**Crystals of space group Imm2 compared by Young's modulus, bulk modulus, minimum optical phonon frequency and maximum zone-centre phonon frequency without LO shift**

Here are 10 crystals of space group Imm2, with their Young's modulus, bulk modulus, minimum optical phonon frequency and maximum zone-centre phonon frequency without LO shift as calculated with MACE-MPA-0 using MACE.

```
crystal,Young's modulus (GPa),bulk modulus (GPa),min. optical phonon at Γ (cm⁻¹),"max. phonon at Γ, no LO shift (cm⁻¹)"
CoPt,276,238.8,84,211.7
LaYAl2O6,272,187.0,50,725.5
Hf2GeC,140,89.0,77,348.6
Ga7AsP6,107,79.5,59,361.8
Si5Sn,101,80.2,106,424.1
GeSn3C2,93,92.0,80,468.1
Al3Co,90,112.4,186,361.0
EuAlGa2Pt,82,68.2,65,274.3
SrZn2Si2,62,57.2,69,290.0
EuZn2AlPt,60,65.1,69,248.3
```

By and large, the higher the bulk modulus, the higher the Young's modulus. Al3Co and Ga7AsP6 go against this tendency. Al3Co has the higher bulk modulus (112.4 GPa against 79.5 GPa), yet its Young's modulus is lower than that of Ga7AsP6: 90 GPa compared with 107 GPa. CoPt tops the list for Young's modulus with 276 GPa, while EuZn2AlPt comes last with 60 GPa.